We calculated the distance to the site's neighbours and change in volume per atom of 7 aluminium-doped crystals with GFN1-xTB, using tblite, and the results are given below.

| crystal | crystal structure | defect | mean distance to neighbours (Å) | change in volume (%) |
|---|---|---|---|---|
| SiGe2Sn3 | P3m1 | Al-doped, cell of 24 atoms | 2.48 | -2.871 |
| Ti | hcp | Al-doped, cell of 36 atoms | 2.93 | -1.384 |
| SiGe | P-6m2 | Al-doped, cell of 72 atoms | 2.48 | 0.399 |
| Ge | P6_3/mmc | Al-doped, cell of 32 atoms | 2.51 | 0.443 |
| SiC | I-4m2 | Al-doped, +0.5% biaxial strain in the (001) plane, cell of 32 atoms | 2.06 | 0.739 |
| Si4SnC5 | Cm | Al-doped, cell of 30 atoms | 2.05 | 0.853 |
| B3PN2 | Cm | Al-doped, cell of 36 atoms | 1.76 | 4.896 |

- The smallest change in volume per atom in the table belonged to Al-doped SiGe2Sn3 (-2.871 %), the largest to Al-doped B3PN2 (4.896 %).
- As a tendency, crystals with a larger distance to the site's neighbours showed a smaller change in volume per atom.
- Al-doped Ge and Al-doped SiGe2Sn3 went against this. Al-doped Ge had the larger distance to the site's neighbours, 2.51 Å against 2.48 Å, but its change in volume per atom, 0.443 %, was larger than the -2.871 % of Al-doped SiGe2Sn3.
- The distance to the site's neighbours of Al-doped SiGe2Sn3 (2.48 Å) was close to that of Al-doped Ge (2.51 Å), yet their change in volume per atom differed clearly, -2.871 % against 0.443 %.